# Computed refractive index and minimum direct gap of crystals of space group P-3m1 that contain fluorine

The refractive index and minimum direct gap of 12 crystals of space group P-3m1 that contain fluorine were determined by PBEsol calculations in VASP and are presented below.

```
crystal  long-wavelength refractive index  minimum direct gap (eV)
LuF3                                 1.57                    6.679
K2GeF6                               1.45                    6.046
Cs2SnF6                              1.52                    5.612
K2SnF6                               1.46                    5.260
Cs2TiF6                              1.58                    5.001
MgCd2F6                              1.62                    3.733
ZnCd2F6                              1.70                    3.329
Rb2PtF6                              1.57                    2.588
K2PtF6                               1.56                    2.514
Na2PtF6                              1.58                    2.368
Ag2PtF6                              2.10                    1.877
Cd2HgF6                              1.78                    1.782
```

The minimum direct gap generally runs counter to the refractive index, being smaller in crystals whose refractive index is higher. A counterexample is given by Cs2TiF6 and K2PtF6. With a refractive index of 1.58, Cs2TiF6 exceeds K2PtF6 (1.56) in this respect, but its minimum direct gap, 5.001 eV, is larger than the 2.514 eV found for K2PtF6. The refractive index of Cs2TiF6 (1.58) is close to that of Rb2PtF6 (1.57), whereas their minimum direct gap values, 5.001 eV and 2.588 eV, are distinctly different.